Notes on point defects in crystals that contain silicon: change in volume per atom, density of states near the Fermi level and distance to the site's neighbours

Here are 12 point defects in crystals that contain silicon. For each one we give the change in volume per atom, density of states near the Fermi level and distance to the site's neighbours, calculated with HSE06 in the unnamed code.

| crystal | crystal structure | defect | change in volume (%) | DOS within 0.4 eV of the Fermi level (states/eV per atom) | mean distance to neighbours (Å) |
|---|---|---|---|---|---|
| BaSi2 | CdI2 type | 5.56% Na | −0.4 | 0.2 | 3.2375 |
| Mo5Si3 | I4/mcm | Ga-doped, cell of 32 atoms | 0.6 | 0.5 | 2.5936 |
| HfNi2Si2 | I4/mmm | W-doped, cell of 45 atoms | −1.1 | 0.3 | 2.9279 |
| TiTa2Si2 | P4/mbm | Sb-doped, cell of 30 atoms | 2.2 | 0.3 | 2.7114 |
| Pt2Si | P-62m | 5.56% Ge | 0.4 | 0.2 | 2.5556 |
| PtSi | Pnma | In-doped, cell of 32 atoms | 2.3 | 0.2 | 2.7721 |
| YSi3 | I4/mmm | 12.5% Hf | −1.6 | 0.3 | 2.9058 |
| MoSi2 | I4/mmm | W-doped, cell of 27 atoms | 0.1 | 0.1 | 2.6027 |
| NiSi | P2_13 | Bi-doped, cell of 32 atoms | 7.2 | 0.2 | 2.8139 |
| Y5Si3 | P6_3/mcm | Ga-doped, cell of 32 atoms | 0.7 | 0.4 | 3.2177 |
| Ti10Si3Ge3 | P-62m | Ga-doped, cell of 32 atoms | 0.6 | 0.4 | 2.7535 |
| TiSi2 | Fddd | 12.5% Mg | 1.8 | 0.3 | 2.7744 |

In this table, the change in volume per atom and the distance to the site's neighbours show no clear relation.